This table covers 8 crystals with the cubic perovskite structure. For each crystal it gives the mean nearest-neighbour distance, Young's modulus and band gap. The values come from calculations with r2SCAN, run in the unnamed code.

| crystal | mean nearest-neighbour distance (Å) | Young's modulus (GPa) | band gap (eV) |
|---|---|---|---|
| CaSiO3 | 1.933 | 415 | 4.888 |
| CaTiO3 | 2.085 | 291 | 2.319 |
| SrTiO3 | 2.115 | 302 | 2.261 |
| HgReO3 | 2.119 | 210 | 0.000 |
| BaNbO3 | 2.220 | 247 | 0.000 |
| HfPbO3 | 2.237 | 240 | 2.915 |
| KMnF3 | 2.261 | 82 | 3.315 |
| CsSnF3 | 2.562 | 48 | 1.766 |

Among these crystals, the Young's modulus is highest for CaSiO3 (415 GPa). It is lowest for CsSnF3 (48 GPa). Where the mean nearest-neighbour distance is larger, the Young's modulus is usually lower.

Compare SrTiO3 with CaTiO3. The mean nearest-neighbour distance is larger for SrTiO3 (2.115 Å against 2.085 Å). The Young's modulus is higher for SrTiO3 (302 GPa against 291 GPa). This runs against the tendency. In mean nearest-neighbour distance, HfPbO3 and KMnF3 hardly differ (2.237 Å and 2.261 Å). In Young's modulus they differ clearly (240 GPa and 82 GPa).